**Calculated electron affinity, band gap and ionisation energy across single layers that contain sulfur**

Here we have 15 single layers that contain sulfur. Their electron affinity, band gap and ionisation energy were computed with PBE, using CP2K.

```
crystal        electron affinity (eV)  band gap (eV)  ionisation energy (eV)
TaSeSI2                         3.716            1.3                    5.04
TiS3                            5.181            0.3                    5.48
CoPS4                           4.773            0.8                    5.57
Hf3TeSe2S3                      5.056            0.7                    5.76
BiSb3Te2Se2S2                   4.857            0.9                    5.78
Zr3Se5S                         5.200            0.6                    5.80
Al4Se3S                         3.866            2.0                    5.86
ZrTiPt2S8                       5.382            0.7                    6.04
VS2                             5.953            0.0                    6.06
AlPS4                           4.018            2.0                    6.06
ZrTi3S8                         5.860            0.3                    6.11
HfTiS4                          5.705            0.5                    6.22
HfPtS4                          5.317            0.9                    6.25
GaIn2S3                         4.523            1.8                    6.36
MoS3                            5.321            1.1                    6.40
```

The 4 crystals that contain titanium have a mean band gap of 0.4 eV, and the others one of 1.1 eV. If you compare crystals two at a time, the one with the larger electron affinity mostly has the smaller band gap. The tendency does not hold for ZrTiPt2S8 compared with TiS3. Although the electron affinity of ZrTiPt2S8 is larger, at 5.382 eV against 5.181 eV, its band gap of 0.7 eV is larger than the 0.3 eV of TiS3. The same thing happens with MoS3 and Hf3TeSe2S3. Here MoS3 has the larger electron affinity, 5.321 eV against 5.056 eV, yet its band gap is larger: 1.1 eV for MoS3 and 0.7 eV for Hf3TeSe2S3.